Computed band gaps of crystals of space group R3 that contain silicon

In FLEUR MaX-R8.1, we ran LDA (VWN) calculations on 10 crystals of space group R3 that contain silicon. The table holds the resulting band gaps. For the structure relaxation, PBE was used, which is not the method behind the values shown here. Unlike the other columns, the mean atomic mass comes straight from the formula and not from the calculations.

| crystal | band gap (eV) | mean atomic mass (u) |
|---|---|---|
| Mg2TiSiO6 | 3.309 | 22.1 |
| Ni4SiGe3 | 0.000 | 60.1 |
| Mg2SiSnO6 | 3.279 | 29.1 |
| Pd4SiGe3 | 0.000 | 84.0 |
| Co3PdSi4 | 0.000 | 49.4 |
| Co3PtSi4 | 0.000 | 60.5 |
| Mg2HfSiO6 | 4.714 | 35.1 |
| Si5GeSnC5 | 1.522 | 32.7 |
| Mg2SiGeO6 | 4.311 | 24.5 |
| Ni4Si3Ge | 0.000 | 49.0 |

Crystals with a higher mean atomic mass tend to have a smaller band gap. Mg2HfSiO6 and Mg2TiSiO6 go against this tendency. The mean atomic mass is 35.1 u for Mg2HfSiO6 and 22.1 u for Mg2TiSiO6, so it is higher for Mg2HfSiO6, but the band gap of Mg2HfSiO6 is larger: 4.714 eV compared with 3.309 eV. Averaged over the 4 crystals that contain oxygen, the band gap comes to 3.903 eV. The other crystals average 0.254 eV.